Below are 9 point defects in crystals that contain selenium. For each, the maximum gap near the Fermi level, change in volume per atom and distance to the site's neighbours were calculated. The calculations used PBE+D3 in SIESTA.

```
crystal     crystal structure                      defect  max. gap near the Fermi level (eV)  change in volume (%)  mean distance to neighbours (Å)
Zn2SeS                    R3m                     14.3% P                               1.709                 0.061                            2.316
Mg2Hg2SeS3               P3m1                    12.5% Al                               0.930                -0.603                            2.322
SnSeS                   P-3m1   I-doped, cell of 24 atoms                               0.737                 3.414                            3.072
ZnCd2SeS2                Imm2                      25% In                               0.679                 3.596                            2.640
Cd3Te2Se                I-4m2                      20% Cl                               0.632                 0.901                            2.771
Cd4Se3S                    Cm                    8.33% As                               0.572                -0.181                            2.604
Ga2SeS                    R3m  Sb-doped, cell of 28 atoms                               0.483                 1.837                            2.630
Cd4SeS3                 P-43m  Sb-doped, cell of 32 atoms                               0.451                 1.986                            2.771
Cd5Te3Se2               I-4m2                      20% Sb                               0.450                 4.785                            3.098
```

Crystals with a larger distance to the site's neighbours mostly have a larger change in volume per atom as well. Cd3Te2Se with 20% Cl is an exception. Its distance to the site's neighbours is larger than that of ZnCd2SeS2 with 25% In, 2.771 Å against 2.640 Å. Yet its change in volume per atom is smaller, 0.901 % against 3.596 %. Cd5Te3Se2 with 20% Sb has the largest distance to the site's neighbours in the table, at 3.098 Å. Zn2SeS with 14.3% P has the smallest, at 2.316 Å.